### Crystals that contain bismuth compared by densities of states near the Fermi level

Here we turn to 9 crystals that contain bismuth. Their densities of states near the Fermi level, as calculated with LDA in GPAW 26.7.0, are listed in the table that follows. The starting point for these calculations was a set of structures already relaxed with PBE+D3(BJ). The mean atomic mass in the table is not a result of the calculations but follows directly from the formula.

```
crystal	structure	mean atomic mass (u)	DOS within 0.2 eV of the Fermi level (states/eV per atom)
VBiS4	P-6m2	64.69	0.840
TaBiSe4	P-6m2	117.64	0.763
NbBiBr	P3m1	127.26	0.650
ScIn2BiP2	P-6m2	90.92	0.607
SnBiF	P3m1	115.56	0.549
TaBi2SbCl2	P-6m2	131.93	0.462
In2BiSb	P4mm	140.09	0.290
CuBiTe2	P-4m2	131.93	0.080
LuIn2Bi2As	P-6m2	149.58	0.071
```

The table suggests that the density of states near the Fermi level generally runs against the mean atomic mass: crystals whose mean atomic mass is higher mostly have a density of states near the Fermi level that is lower. Looking closely, TaBiSe4 and ScIn2BiP2 do not fit the pattern. The mean atomic mass is 117.64 u for TaBiSe4 and 90.92 u for ScIn2BiP2, while the density of states near the Fermi level is 0.763 states/eV per atom for TaBiSe4 and 0.607 states/eV per atom for ScIn2BiP2, so the density of states near the Fermi level of TaBiSe4 is higher. Of the crystals in the table, VBiS4 has the highest density of states near the Fermi level, 0.840 states/eV per atom, and LuIn2Bi2As the lowest, 0.071 states/eV per atom.